**Computed maximum atomic spin moments across crystals that contain niobium**

For 10 crystals that contain niobium, the maximum atomic spin moments shown below come from calculations with PBE, run in CP2K 2026.2. Before these calculations, the crystal structures had been relaxed with PBEsol. No calculation was needed for the mean atomic mass, which the formula determines.

```
crystal    structure  max. spin moment of an atom (μB)  mean atomic mass (u)
TiNbV2O8        Cmmm                               1.5                  30.9
NbVMn2O7          Cm                               4.6                  33.2
NbCrO4        I4_1md                               2.9                  34.8
Nb2NiO6     P4_2/mnm                               1.6                  37.8
TiNb2VS8          Cm                               0.0                  45.1
ZrNb4CrN6       P3m1                               2.5                  49.9
NbVIr2O8        Immm                               0.0                  54.7
HfNbCrN3        P3m1                               2.4                  60.9
NbVSe4          Cmmm                               0.0                  76.6
Nb3CrSe6      P6_322                               3.3                  80.5
```

Among the 4 crystals that contain chromium, the mean maximum atomic spin moment is 2.8 μB. For all the others it is 1.3 μB. Whatever connection there may be between maximum atomic spin moment and mean atomic mass, it does not show up in these numbers.